## Tabulated electron affinity, ionisation energy and band gap of films that contain silicon

For 13 films that contain silicon, the electron affinity, ionisation energy and band gap were calculated with LAK in VASP. The values are collected in the following table. The crystal structures used in these calculations had previously been relaxed with PBE.

| crystal | crystal structure | film | electron affinity (eV) | ionisation energy (eV) | band gap (eV) |
|---|---|---|---|---|---|
| HfSiTe4(110) | Cmc2_1 | 11.4 Å | 4.15 | 4.817 | 0.67 |
| TiSiC2(11-20) | R3m | 9.6 Å | 3.38 | 4.427 | 1.04 |
| Si2GeN4(010) | P2_1/m | 7.5 Å | 4.73 | 6.066 | 1.33 |
| SiGe(110) | zinc blende | 9.9 Å, H-capped | 3.08 | 4.770 | 1.69 |
| SiGe2Sn(11-20) | R3m | 6.3 Å, H-capped | 3.22 | 4.925 | 1.71 |
| MgSiN2(100) | Pna2_1 | 13.3 Å | 2.39 | 4.984 | 2.59 |
| SiO2(100) | P4_32_12 | 10.2 Å | 4.81 | 7.449 | 2.64 |
| Si3N4(0001) | P6_3/m | 5.9 Å | 3.59 | 6.405 | 2.81 |
| Mg2TiSiO6(0001) | – | 9 Å, Si at the surface | 3.66 | 7.678 | 4.01 |
| LiSi2N3(110) | Cmc2_1 | 13.8 Å | 1.48 | 5.814 | 4.33 |
| Y2Si2O7(110) | – | 11 Å, O at the surface | 2.06 | 6.675 | 4.61 |
| SiGeO4(100) | C2 | 4.2 Å | 3.62 | 8.556 | 4.94 |
| MgSiO3(100) | C2/m | 18.8 Å | 2.87 | 8.131 | 5.26 |

With 5.26 eV, the band gap of MgSiO3(100) is the largest in the table. That of HfSiTe4(110), 0.67 eV, is the smallest. The table shows a tendency for the band gap to be larger in crystals whose ionisation energy is higher. One counterexample is SiO2(100), whose ionisation energy of 7.449 eV is higher than that of LiSi2N3(110) (5.814 eV). Its band gap of 2.64 eV is nevertheless smaller than the 4.33 eV found for LiSi2N3(110). Averaged over the 5 crystals that contain oxygen, the band gap is 4.29 eV. For the remaining crystals the mean is 2.02 eV.